For 10 crystals of space group Amm2, the mean nearest-neighbour distance and density were computed with PBE in SIESTA 5.4.2. The table shows them. The mean atomic mass in the table is not a calculated result. It follows from the formula.

| crystal | mean nearest-neighbour distance (Å) | mean atomic mass (u) | density (g/cm³) |
|---|---|---|---|
| TiPN3 | 1.7188 | 24.2 | 3.06 |
| RbGa3C5 | 1.8155 | 39.4 | 2.78 |
| RbKNb2O6 | 2.1083 | 40.6 | 4.86 |
| BaCaZrNbO6 | 2.1709 | 45.8 | 5.35 |
| TiTaSi4 | 2.5265 | 56.9 | 6.41 |
| TiTaAl3Co | 2.6993 | 61.4 | 6.75 |
| Zr5HfTi4Si6 | 2.7034 | 62.2 | 5.87 |
| Hf3Ti3Al2Au | 2.7873 | 103.3 | 8.98 |
| LaZrGa2Pb2 | 2.9555 | 130.7 | 8.31 |
| Pd2Pt4Ge3 | 2.5497 | 134.6 | 14.09 |

The mean nearest-neighbour distance ranges from 1.7188 Å for TiPN3 to 2.9555 Å for LaZrGa2Pb2. Crystals with a larger mean nearest-neighbour distance mostly have a higher mean atomic mass as well, though not without exceptions. Zr5HfTi4Si6 and Pd2Pt4Ge3 go against this. The mean nearest-neighbour distance of Zr5HfTi4Si6 is larger (2.7034 Å against 2.5497 Å), but its mean atomic mass is lower (62.2 u against 134.6 u). Close in mean nearest-neighbour distance (2.5265 Å for TiTaSi4, 2.5497 Å for Pd2Pt4Ge3), the two differ clearly in mean atomic mass: 56.9 u and 134.6 u.